### Table of maximum shift of a host atom and defect formation energy for point defects in crystals that contain germanium

The following table holds results for 16 point defects in crystals that contain germanium, namely their maximum shift of a host atom and defect formation energy. These were computed with rev-vdW-DF2 in VASP 6.6.1.

| crystal | crystal structure | defect | max. shift of a host atom (Å) | defect formation energy (eV) |
|---|---|---|---|---|
| GeSb2Te2Se2 | R3m | F interstitial, cell of 29 atoms | 0.488 | -2.2 |
| GeSb2Te4 | R3m | O interstitial, cell of 29 atoms | 0.526 | -1.0 |
| GeSe2 | CdI2 type | O interstitial, cell of 28 atoms | 0.585 | -0.9 |
| Ge2As2Te5 | P-3m1 | Ge-on-As antisite, cell of 36 atoms | 0.133 | -0.3 |
| GeBi2Sb2Te7 | P3m1 | Sb-on-Bi antisite (site 2 of 2), cell of 36 atoms | 0.069 | 0.2 |
| GeSnSeS | Pm | Se-on-S antisite (next to 3 Sn), cell of 32 atoms | 0.090 | 0.3 |
| GeSn3Se4S4 | P-3m1 | Ge interstitial, cell of 37 atoms | 0.234 | 0.4 |
| GeSe | R3m | Ge-on-Se antisite, cell of 32 atoms | 0.093 | 1.3 |
| ScGe2SbTe5 | P3m1 | Te-on-Ge antisite (site 1 of 2), cell of 36 atoms | 0.171 | 1.5 |
| Ge4TeSe2S | Pm | Te vacancy, cell of 31 atoms | 0.602 | 1.6 |
| GeSb2Te2S2 | R3m | Sb interstitial, cell of 29 atoms | 1.734 | 1.7 |
| Ge2SbAsTe5 | P3m1 | Te vacancy (next to 3 As and 3 Ge), cell of 35 atoms | 0.199 | 2.0 |
| Ge2TeSe | R3m | Te vacancy, cell of 27 atoms | 0.359 | 2.4 |
| GeSb2Se4 | R3m | Sb interstitial, cell of 29 atoms | 2.388 | 2.4 |
| Ge3SnS4 | Pm | S vacancy (site 2 of 4), cell of 31 atoms | 0.433 | 2.5 |
| Ge4SnTe4Se | R3m | Te vacancy (site 1 of 4), cell of 29 atoms | 0.463 | 2.5 |

Knowing the maximum shift of a host atom of a crystal in this set says little about its defect formation energy.